Maximum atomic spin moment and gap between filled and empty levels of point defects in crystals that contain sulfur

The maximum atomic spin moment and gap between filled and empty levels reported here for 7 point defects in crystals that contain sulfur are calculated values. I obtained them with r2SCAN+D4, as implemented in the unnamed plane-wave code, and list them in the table. For the geometries, I used structures relaxed beforehand with a different method, r2SCAN.

```
crystal     crystal structure                                      defect  max. spin moment of an atom (μB)  gap between filled and empty levels (eV)
Li3PS4                  I-42m  Li vacancy (site 2 of 2), cell of 31 atoms                              0.06                                      0.00
CuBS2                   I-42d                  Br-doped, cell of 32 atoms                              0.19                                      0.03
GaInS2                      –         In vacancy, sheet, cell of 35 atoms                              0.22                                      0.14
AgGaS2                  I-42d                  As-doped, cell of 32 atoms                              0.23                                      0.46
Ga2Ag2Te3S                 C2                   P-doped, cell of 32 atoms                              0.27                                      0.08
Mg2InAgS4               I-42m                                       5% Bi                              0.31                                      0.73
Li2In2SeS3                 C2                                     16.7% P                              0.45                                      0.59
```

Of the crystals in the table, Li2In2SeS3 with 16.7% P has the largest maximum atomic spin moment, 0.45 μB, and the Li vacancy in Li3PS4 has the smallest, 0.06 μB. Crystals with a larger gap between filled and empty levels tend to have a larger maximum atomic spin moment as well, although the trend is not strict. The trend breaks down for the In vacancy in GaInS2 relative to P-doped Ga2Ag2Te3S. Its gap between filled and empty levels is larger, at 0.14 eV against 0.08 eV, but its maximum atomic spin moment is smaller, at 0.22 μB against 0.27 μB.